Table: work function, mean nearest-neighbour distance and surface energy of films that contain lanthanum

The 10 films that contain lanthanum in the following table were each treated with PBE in CP2K, and the table shows the calculated work function, mean nearest-neighbour distance and surface energy.

| crystal | crystal structure | film | work function (eV) | mean nearest-neighbour distance (Å) | surface energy (J/m²) |
|---|---|---|---|---|---|
| LaSb(001) | rock salt | 12.9 Å | 3.92 | 3.23 | 0.5 |
| LaGa2(11-20) | P6/mmm | 10.7 Å | 3.82 | 2.80 | 1.2 |
| LaPdRuSn2(100) | I-4m2 | 6.7 Å | 3.55 | 2.71 | 1.0 |
| LaPtGe(110) | I4_1md | 7.6 Å | 3.49 | 2.69 | 1.0 |
| LaIr2As2(100) | P4/nmm | 8.7 Å | 4.01 | 2.60 | 1.0 |
| LaNiSi2(001) | Cmcm | 6.2 Å | 3.75 | 2.54 | 1.3 |
| La2BiO2(100) | I4/mmm | 4.1 Å | 3.57 | 2.53 | 0.7 |
| LaNi2As2(100) | P4/nmm | 8.5 Å | 3.90 | 2.50 | 1.0 |
| LaRu2P2(100) | I4/mmm | 8.1 Å | 4.18 | 2.48 | 1.6 |
| LaC2(110) | I4/mmm | 11.2 Å | 2.49 | 1.74 | 0.6 |

The largest mean nearest-neighbour distance here is that of LaSb(001), 3.23 Å, and the smallest is found for LaC2(110), 1.74 Å. For this set of crystals, the surface energy neither rises nor falls consistently with the mean nearest-neighbour distance.